For 11 crystals of space group P-62m, we calculated the lattice parameter c and density of states near the Fermi level with SCAN, using VASP. The results are collected in the following table. The mean atomic mass in the table is not a calculated result. It follows directly from the formula.

| crystal | c (Å) | mean atomic mass (u) | DOS within 0.2 eV of the Fermi level (states/eV per atom) |
|---|---|---|---|
| Sc3Al3Ga2Ru | 4.109 | 51 | 0.493 |
| Sc3Al3Ga2Ir | 4.081 | 61 | 0.347 |
| Sc3Al3Ga2Pt | 4.078 | 61 | 0.251 |
| Sc3Al3Ga2Ni | 4.003 | 46 | 0.284 |
| Zr6TiTe2 | 3.778 | 94 | 0.812 |
| Zr6NiTe2 | 3.690 | 96 | 0.525 |
| TaAs | 3.266 | 128 | 0.408 |
| TaP | 3.206 | 106 | 0.376 |
| TaC | 2.981 | 96 | 0.598 |
| TaN | 2.898 | 97 | 0.089 |
| MoN | 2.835 | 55 | 0.807 |

- The highest density of states near the Fermi level in the table belongs to Zr6TiTe2, with 0.812 states/eV per atom, and the lowest to TaN, with 0.089 states/eV per atom.
- For these crystals, the lattice parameter c and the density of states near the Fermi level appear to be unrelated.
- Going down the group in the series TaN 0.089 states/eV per atom, TaP 0.376 states/eV per atom, TaAs 0.408 states/eV per atom, the density of states near the Fermi level rises at every step.

Bear in mind that some of these crystals exist only on paper, and calculations like these don't show which ones can be made.